Computed maximum gap near the Fermi level and maximum atomic spin moment of point defects in crystals that contain oxygen

The table below lists the maximum gap near the Fermi level and maximum atomic spin moment of 7 point defects in crystals that contain oxygen. All values were calculated with r2SCAN+rVV10 in VASP 6.6.1. Structural relaxation preceded these calculations and was performed with PBEsol.

\begin{tabular}{lrrrr}
\hline
crystal & crystal structure & defect & max. gap near the Fermi level (eV) & max. spin moment of an atom (μB) \\
\hline
Al2O3 & R-3 & Al vacancy (site 3 of 3), cell of 39 atoms & 5.910 & 0.51 \\
AlPO4 & I-4 & Pb-doped, −1\% biaxial strain in the (001) plane, cell of 48 atoms & 4.088 & 0.22 \\
YNbO4 & P2/c & H interstitial, cell of 25 atoms & 3.547 & 0.57 \\
ZrHf2SnO8 & Pmmm & O vacancy (next to 2 Hf and 1 Zr), cell of 23 atoms & 2.451 & 0.01 \\
GeO2 & Pnnm & Ge vacancy, −1\% biaxial strain in the (100) plane, cell of 23 atoms & 2.140 & 0.49 \\
Ba2SrTi3O9 & P4mm & Ti vacancy (site 3 of 3), cell of 29 atoms & 1.995 & 0.49 \\
GeNi2O4 & spinel & H interstitial, cell of 29 atoms & 1.722 & 1.62 \\
\hline
\end{tabular}

No evident connection between the maximum gap near the Fermi level and the maximum atomic spin moment can be discerned in these data. The values of the maximum atomic spin moment span the interval between 0.01 μB, found for the O vacancy in ZrHf2SnO8, and 1.62 μB, found for the H interstitial in GeNi2O4.